These are calculated values, not measured ones: volume per atom and maximum zone-centre phonon frequency without LO shift for 15 crystals of space group Fd-3m, computed with MACE-MPA-0 using MACE 0.3.16.

| crystal | volume per atom (Å³) | max. phonon at Γ, no LO shift (cm⁻¹) |
|---|---|---|
| Ta2Zn2O7 | 12.544 | 934.74 |
| Ta2Ge2O7 | 13.207 | 856.63 |
| Ta2Hg2O7 | 13.576 | 848.62 |
| AlCu | 13.692 | 318.69 |
| Nb2Hg2O7 | 13.764 | 809.54 |
| Co3S4 | 14.289 | 380.54 |
| LiGa | 15.176 | 337.89 |
| LiAl | 15.946 | 353.21 |
| RbTe2O6 | 16.259 | 506.20 |
| AlAu | 17.384 | 229.12 |
| KFe2S6 | 20.140 | 358.51 |
| AlCd | 20.582 | 148.25 |
| Co3Te4 | 21.068 | 234.45 |
| RbOs2S6 | 23.521 | 372.68 |
| RbOs2Se6 | 27.992 | 214.64 |

The maximum zone-centre phonon frequency without LO shift and the volume per atom tend to move in opposite directions in this table. Compare RbTe2O6 with AlCu: at 506.20 cm⁻¹ against 318.69 cm⁻¹, the maximum zone-centre phonon frequency without LO shift of RbTe2O6 is higher, while its volume per atom of 16.259 Å³ is larger than the 13.692 Å³ of AlCu.